The table lists Debye temperature, density of states near the Fermi level, Poisson's ratio and elastic constant C11 for 9 crystals that contain titanium. All values were calculated with PBEsol in Quantum ESPRESSO 7.5.

| crystal | elastic Debye temperature (K) | DOS within 0.2 eV of the Fermi level (states/eV per atom) | Poisson's ratio | C11 (GPa) |
|---|---|---|---|---|
| TiC (rock salt) | 941 | 0.149 | 0.215 | 559 |
| Ti3PbB (Pm-3m) | 436 | 0.742 | 0.242 | 284 |
| TiB (rock salt) | 654 | 0.595 | 0.303 | 444 |
| TiAlN2 (P-4m2) | 697 | 0.549 | 0.317 | 343 |
| Ti2CuRu (P4/mmm) | 412 | 0.949 | 0.335 | 287 |
| TiFeSb (half-Heusler) | 339 | 1.144 | 0.336 | 229 |
| TiTa2Ru3 (P4/mmm) | 356 | 0.883 | 0.344 | 406 |
| TiNb2Ru3 (P4/mmm) | 379 | 0.947 | 0.360 | 360 |
| Ti3Sb (Pm-3n) | 276 | 1.632 | 0.397 | 224 |

Where the density of states near the Fermi level is higher, the Debye temperature is usually lower. The tendency fails for Ti2CuRu and TiTa2Ru3. The density of states near the Fermi level is 0.949 states/eV per atom for Ti2CuRu and 0.883 states/eV per atom for TiTa2Ru3. The Debye temperature is 412 K for Ti2CuRu and 356 K for TiTa2Ru3, so that of Ti2CuRu is higher.